Each row below is one of 7 crystals of space group P4mm that contain phosphorus, with its density of states near the Fermi level, lattice parameter a and density as calculated by GPAW using PBEsol.

```
crystal    DOS within 0.2 eV of the Fermi level (states/eV per atom)   a (Å)  density (g/cm³)
BaPd2AsP                                                         0.4  4.2760            7.306
NaLiFe2P2                                                        0.4  3.7104            3.808
BaZn2AsP                                                         0.1  4.1865            4.929
Li2Fe2AsP                                                        0.6  3.7037            4.686
Ca2LaPC                                                          0.1  4.5743            3.538
Li2PbAsP                                                         0.4  3.8490            5.158
Cr2Cu2AsP                                                        0.5  3.4758            7.278
```

At the upper end of the lattice parameter a range is Ca2LaPC, with 4.5743 Å. At the lower end is Cr2Cu2AsP, with 3.4758 Å. There is a general trend in the table for the lattice parameter a to be smaller where the density of states near the Fermi level is higher. An example that goes the other way: the density of states near the Fermi level of BaPd2AsP (0.4 states/eV per atom) is higher than that of BaZn2AsP (0.1 states/eV per atom), and still BaPd2AsP has a larger lattice parameter a, 4.2760 Å compared with 4.1865 Å. If you split the table, the 3 crystals that contain lithium come to a mean lattice parameter a of 3.7544 Å, compared with 4.1281 Å for the rest.